# Films that contain selenium, calculated ionisation energy and minimum direct gap

This memo covers 13 films that contain selenium. Their ionisation energy and minimum direct gap were calculated with GPAW using HSE06@PBE, and the results are tabulated below. The geometries used here are those obtained from an earlier relaxation with r2SCAN.

```
crystal             crystal structure    film  ionisation energy (eV)  minimum direct gap (eV)
MgSe(11-20)                  wurtzite   4.2 Å                    7.03                      4.2
MgCdSeS(11-20)                   P3m1   8.3 Å                    6.89                      3.2
Cd5SeS4(100)                     Imm2   4.2 Å                    6.57                      2.9
ZrHfSe4(010)                   P2_1/m   4.0 Å                    6.47                      2.7
Zn3SeS2(010)                     Imm2   5.8 Å                    6.44                      3.1
Cd2SeS(100)                    Pmn2_1   6.4 Å                    6.36                      2.4
Cd3Se2S(010)                   Cmc2_1   3.7 Å                    6.26                      2.7
CdSe(10-10)                  wurtzite   7.5 Å                    6.26                      2.1
BeCd4Te3Se2(010)                   Cm   4.3 Å                    6.11                      2.9
Li3AlGa2Se3S3(010)                 Cm  16.5 Å                    6.02                      2.2
ZnPbSeS(10-10)                 P6_3mc   6.8 Å                    5.91                      2.9
Cd3TeSe2(10-10)                P6_3mc   3.8 Å                    5.83                      2.2
Pb4TeSe2S(001)                   C2/m  14.2 Å                    5.63                      1.7
```

The data suggest that the minimum direct gap is generally larger for crystals with a higher ionisation energy. Cd2SeS(100) and ZnPbSeS(10-10) are an exception: the ionisation energy of Cd2SeS(100) is higher (6.36 eV against 5.91 eV), but its minimum direct gap of 2.4 eV is smaller than that of ZnPbSeS(10-10) (2.9 eV). Splitting the table, the 3 crystals that contain tellurium give a mean minimum direct gap of 2.3 eV and the others 2.8 eV.